Calculated volume per atom, elastic constant C33 and elastic constant C12 of crystals that contain phosphorus

The volume per atom, elastic constant C33 and elastic constant C12 of 13 crystals that contain phosphorus are shown below. They were computed with UPET at the PET-MAD-S 1.6 level.

```
crystal            volume per atom (Å³)  C33 (GPa)  C12 (GPa)
K2Sn2SbP (P3m1)                   32.96       42.2         17
In5Sb3AsP (R3m)                   31.67       90.2         32
Al2BAsP2 (P3m1)                   18.32      221.7         50
Na6BiP (P-6m2)                    26.85       53.2         22
LiNbP2 (R-3m)                     17.03       86.0         20
AlIn2SbP2 (P-3m1)                 21.40       90.9         57
In3SbAsP (P3m1)                   29.52      101.0         37
Hg2PBr (R3m)                      29.80       50.3         36
Zr2Hf2PC3 (R-3m)                  14.10      352.3         95
Ga2PN (P-4m2)                     15.47      170.4         47
Al3As2P (I-4m2)                   22.10      108.6         25
InBSbP (R3m)                      21.75      183.8         42
Ga3In2P5 (R3m)                    22.40      152.3         45
```

Crystals with a higher elastic constant C33 mostly have a higher elastic constant C12 as well. InBSbP and AlIn2SbP2 are an exception. InBSbP has the higher elastic constant C33 (183.8 GPa against 90.9 GPa). Yet its elastic constant C12 is lower, at 42 GPa against 57 GPa. The lowest elastic constant C12 is found for K2Sn2SbP, with 17 GPa. The highest is found for Zr2Hf2PC3, with 95 GPa.

Whether all of these crystals can be made is not shown by such calculations. Some of them exist only on paper.